Calculated density, minimum optical phonon frequency and maximum zone-centre phonon frequency without LO shift of crystals of space group Pm

The following table holds the density, minimum optical phonon frequency and maximum zone-centre phonon frequency without LO shift of 14 crystals of space group Pm. All values come from calculations with SevenNet-l3i5 in SevenNet.

```
crystal	density (g/cm³)	min. optical phonon at Γ (cm⁻¹)	max. phonon at Γ, no LO shift (cm⁻¹)
Al3As3N8	4.11	110	940.2
Ta3VO10	6.49	-147	920.9
ZrGe2SnO6	5.19	-220	702.5
Cd3CuSn2O8	7.02	50	593.7
Ga3InAs2N2	5.73	60	400.3
NiPdPt2Si4	9.55	38	384.5
Ni5Pt3Si5Ge3	9.24	47	381.5
PdRu3Si2Ge2	8.59	78	368.4
PdPt3Si2Ge2	11.47	23	360.1
Ti2NiPt3Si2	10.82	51	355.2
In8As3P5	4.87	43	321.1
Pd3PtSiGe3	9.64	54	310.1
Fe2Ni8PdPt	10.43	75	272.3
HfTiNb3Ru5	10.46	15	202.7
```

Crystals with a higher maximum zone-centre phonon frequency without LO shift mostly have a lower density. A case that does not fit is the comparison of NiPdPt2Si4 (maximum zone-centre phonon frequency without LO shift 384.5 cm⁻¹, density 9.55 g/cm³) with In8As3P5 (maximum zone-centre phonon frequency without LO shift 321.1 cm⁻¹, density 4.87 g/cm³), where the higher maximum zone-centre phonon frequency without LO shift is accompanied by a higher density.

Averaging over the 3 crystals that contain arsenic, we obtain a density of 4.90 g/cm³. The remaining crystals average 8.99 g/cm³. The density spans from 4.11 g/cm³ for Al3As3N8 to 11.47 g/cm³ for PdPt3Si2Ge2. The table reports phonon frequencies, and negative values in it denote imaginary frequencies. These indicate that the crystal is not stable in the structure we compute.